# Calculated density and mean nearest-neighbour distance of crystals that contain phosphorus

The 10 crystals that contain phosphorus in the table were treated with revPBE in VASP, and their density and mean nearest-neighbour distance are given as calculated. The mean atomic mass is not a calculated result but follows directly from the chemical formula.

```
crystal           mean atomic mass (u)  density (g/cm³)  mean nearest-neighbour distance (Å)
Al2SbP (R3m)                        52              3.3                                 2.48
Ga4InP5 (I-4m2)                     55              4.1                                 2.42
NiP3 (Im-3)                         38              4.1                                 2.26
InBP2 (P3m1)                        47              4.2                                 2.15
SnPbBiP (R3m)                      141              6.5                                 2.83
TiRuP (P-62m)                       60              7.1                                 2.47
Hf2Si2PI (P4mm)                     95              7.6                                 2.69
Hf2Si2PCl (P4mm)                    80              7.6                                 2.65
Hf2Si2PBr (P4mm)                    87              7.7                                 2.66
ZrRuP (P-62m)                       74              8.0                                 2.56
```

Among these crystals, the mean nearest-neighbour distance is largest for SnPbBiP (2.83 Å) and smallest for InBP2 (2.15 Å). Crystals with a larger mean nearest-neighbour distance tend to have a higher mean atomic mass as well. One departure from this trend concerns Al2SbP and Ga4InP5. Although the mean nearest-neighbour distance of Al2SbP is larger (2.48 Å versus 2.42 Å), its mean atomic mass is lower (52 u versus 55 u). Replacing one element by its heavier group neighbours raises the mean nearest-neighbour distance at every step: Hf2Si2PCl 2.65 Å, Hf2Si2PBr 2.66 Å, Hf2Si2PI 2.69 Å.